Films that contain molybdenum with their calculated maximum atomic spin moment and work function

The maximum atomic spin moment and work function of 7 films that contain molybdenum are collected here. Each value is the result of a calculation with PBE in the unnamed code.

| crystal | crystal structure | film | max. spin moment of an atom (μB) | work function (eV) |
|---|---|---|---|---|
| Ta3Mo2N5(11-20) | – | 7 Å, Mo at the surface | 0.000 | 4.466 |
| RuMo(110) | CsCl type | 6.6 Å | 0.211 | 4.632 |
| Ti3Ni2Mo5(010) | – | 12 Å, Ni at the surface | 0.252 | 4.202 |
| VW2MoSi8(100) | – | 9 Å, V at the surface | 0.819 | 4.199 |
| Cs2MoCl6(111) | Fm-3m | 6.1 Å | 1.339 | 4.980 |
| Co3Mo(10-10) | P6_3/mmc | 4.4 Å | 1.525 | 4.609 |
| FeMoAs2(100) | Pmn2_1 | 6.7 Å | 2.316 | 4.497 |

The work function is largest for Cs2MoCl6(111), at 4.980 eV, and smallest for VW2MoSi8(100), at 4.199 eV. No clear trend links the maximum atomic spin moments to the work functions in these data. With 4.466 eV and 4.497 eV, Ta3Mo2N5(11-20) and FeMoAs2(100) have almost equal work functions. Their maximum atomic spin moments, 0.000 μB and 2.316 μB, are clearly apart.